For 8 crystals that contain germanium, the formation energy, volume per atom and density were calculated with r2SCAN, using GPAW, and are collected in the table that follows.

```json
[
  {"crystal": "SrGeTeS6", "structure": "P-31m", "formation energy (eV/atom)": -0.4082, "volume per atom (Å³)": 24.9, "density (g/cm³)": 3.55},
  {"crystal": "VMoSiGe3", "structure": "Cm", "formation energy (eV/atom)": -0.1688, "volume per atom (Å³)": 14.3, "density (g/cm³)": 7.58},
  {"crystal": "NiGe2", "structure": "Cmce", "formation energy (eV/atom)": -0.0984, "volume per atom (Å³)": 14.8, "density (g/cm³)": 7.63},
  {"crystal": "InGeB", "structure": "P6_3/mmc", "formation energy (eV/atom)": 0.4490, "volume per atom (Å³)": 18.9, "density (g/cm³)": 5.79},
  {"crystal": "TaNb2Ge6", "structure": "C222", "formation energy (eV/atom)": -0.3016, "volume per atom (Å³)": 16.1, "density (g/cm³)": 9.21},
  {"crystal": "Si7Ge2Sn7", "structure": "P3m1", "formation energy (eV/atom)": 0.1696, "volume per atom (Å³)": 26.5, "density (g/cm³)": 4.60},
  {"crystal": "Zr2Si3Ge", "structure": "C2", "formation energy (eV/atom)": -0.5273, "volume per atom (Å³)": 16.9, "density (g/cm³)": 5.54},
  {"crystal": "Ta10Si3Ge3", "structure": "Fmm2", "formation energy (eV/atom)": -0.5227, "volume per atom (Å³)": 16.2, "density (g/cm³)": 13.50}
]
```

For these crystals, knowing the formation energy tells us little about the density. With formation energies of -0.5273 eV/atom and -0.5227 eV/atom, Zr2Si3Ge and Ta10Si3Ge3 are almost alike in this respect, yet the density is 5.54 g/cm³ for the one and 13.50 g/cm³ for the other.